Below are the density, band gap and formation energy of 9 crystals that contain oxygen. Each value comes from an r2SCAN-L calculation carried out in VASP 6.6.1.

| crystal | density (g/cm³) | band gap (eV) | formation energy (eV/atom) |
|---|---|---|---|
| Li3NbO4 (I-42m) | 3.3 | 5.380 | -2.551 |
| Li3PO4 (I-42m) | 2.5 | 6.431 | -2.476 |
| CaMnO2 (P4/mmm) | 4.4 | 0.000 | -2.436 |
| CaNiO2 (P4/mmm) | 4.8 | 0.000 | -2.050 |
| SrCuO2 (P4/mmm) | 5.7 | 0.000 | -1.898 |
| SiSn3O8 (P3) | 3.3 | 2.499 | -1.701 |
| ZnGeO3 (R-3) | 6.1 | 2.568 | -1.681 |
| SnO2 (P6_322) | 3.5 | 2.243 | -1.338 |
| MgCu3O4 (Pm-3m) | 6.2 | 0.000 | -1.188 |

Crystals with a higher density tend to have a smaller band gap. Not every pair fits, however. Compared with CaMnO2, ZnGeO3 has the higher density, 6.1 g/cm³ against 4.4 g/cm³, and still its band gap of 2.568 eV is larger than the 0.000 eV of CaMnO2. The density ranges from 2.5 g/cm³ for Li3PO4 up to 6.2 g/cm³ for MgCu3O4.